Computed maximum atomic spin moment, mean nearest-neighbour distance and density, crystals that contain oxygen

The table lists the maximum atomic spin moment, mean nearest-neighbour distance and density of 8 crystals that contain oxygen, calculated with revTPSS in VASP. Only the mean atomic mass is taken from the formula. The calculations do not supply it.

| crystal | max. spin moment of an atom (μB) | mean atomic mass (u) | mean nearest-neighbour distance (Å) | density (g/cm³) |
|---|---|---|---|---|
| CaFeSO (Cmc2_1) | 3.1 | 36.0 | 2.08 | 3.53 |
| FeHO2 (C2/c) | 3.8 | 22.2 | 1.53 | 4.08 |
| Cr2FeO4 (spinel) | 3.4 | 32.0 | 1.98 | 5.07 |
| Mn2FeO4 (spinel) | 3.8 | 32.8 | 1.97 | 5.11 |
| FeSbO3 (R3m) | 3.8 | 45.1 | 1.95 | 5.79 |
| LaFeO3 (R3m) | 3.7 | 48.6 | 2.05 | 6.67 |
| NiO (R-3m) | 1.4 | 37.3 | 2.08 | 6.89 |
| BiFeO3 (R3m) | 3.8 | 62.6 | 1.99 | 8.14 |

Where the maximum atomic spin moment is larger, the mean nearest-neighbour distance tends to be smaller. Compare LaFeO3 and Cr2FeO4: LaFeO3 has the larger maximum atomic spin moment (3.7 μB, 3.4 μB), but the larger mean nearest-neighbour distance (2.05 Å, 1.98 Å).